# A look at the work function and density of states near the Fermi level of films with (100) faces

Using GPAW and PBE, I worked out the work function and density of states near the Fermi level of 17 films with (100) faces. The results are gathered in the table. The geometries were relaxed beforehand, using LDA.

\begin{tabular}{lrrrr}
\hline
crystal & crystal structure & film & work function (eV) & DOS within 0.2 eV of the Fermi level (states/eV per atom) \\
\hline
Mn2Fe3(100) & – & 10 Å, Mn at the surface & 4.43 & 1.601 \\
Al2CoRu(100) & P2\_1 & 9.3 Å & 4.44 & 1.230 \\
ZrTiN(100) & Pmn2\_1 & 6.3 Å & 3.03 & 0.997 \\
WMo(100) & Cmmm & 9.4 Å & 4.03 & 0.990 \\
YAg2(100) & I4/mmm & 3.6 Å & 3.39 & 0.905 \\
ZrVSi2(100) & Pmn2\_1 & 7.3 Å & 3.91 & 0.840 \\
Ti3MoN2(100) & Imm2 & 4.1 Å & 3.41 & 0.792 \\
TiAl3(100) & I4/mmm & 7.6 Å & 4.35 & 0.719 \\
WMoSi4(100) & Cmmm & 4.5 Å & 4.28 & 0.687 \\
VO2(100) & – & 11 Å, O at the surface & 5.69 & 0.649 \\
Pt2SiGe(100) & Pmn2\_1 & 3.6 Å & 4.80 & 0.495 \\
Al6CuIrMo(100) & I4mm & 8.0 Å & 4.32 & 0.491 \\
TiIrO4(100) & Cmmm & 6.4 Å & 5.60 & 0.470 \\
V5Se2O8(100) & – & 11 Å, Se at the surface & 4.86 & 0.438 \\
TiTaAl4(100) & P2/m & 18.1 Å & 4.11 & 0.433 \\
YB4(100) & P4/mbm & 3.5 Å & 3.48 & 0.339 \\
Bi2TeO2(100) & I4/mmm & 5.9 Å & 3.72 & 0.178 \\
\hline
\end{tabular}

If I sort the table by density of states near the Fermi level, Mn2Fe3(100) comes out on top at 1.601 states/eV per atom and Bi2TeO2(100) at the bottom at 0.178 states/eV per atom. There is no obvious pattern connecting the work function with the density of states near the Fermi level in this set. With a work function of 4.43 eV for Mn2Fe3(100) and 4.35 eV for TiAl3(100), the two are nearly alike in that respect. Their densities of states near the Fermi level, 1.601 states/eV per atom and 0.719 states/eV per atom, are not. Averaging the density of states near the Fermi level gives 0.434 states/eV per atom for the 4 crystals that contain oxygen and 0.809 states/eV per atom for all the others.